### Crystals of space group Cm: band gaps

This table holds band gaps for 11 crystals of space group Cm. The values come from r2SCAN+D3(BJ) calculations in GPAW 26.7.0. The structures were relaxed beforehand with r2SCAN. Mean atomic mass comes from the formula, not from the calculations.

```
crystal      mean atomic mass (u)  band gap (eV)
Al6AsP5                        33           1.83
AlGa4As3P2                     59           1.65
Al3In2SbAs4                    73           1.18
AlGaIn2N4                      48           1.13
Cd2TeSe                       108           0.92
In6AsP5                        77           0.82
Zn2CdHg3Te6                   134           0.49
SiGe2Sn                        73           0.00
Ge2SnPb                       118           0.00
AlGa3In2P6                     54           0.00
Si7GeC6                        24           0.00
```

Mean band gap: 1.37 eV for the 4 crystals that contain arsenic, 0.36 eV for the rest. Band gap and mean atomic mass show no clear relation in this table.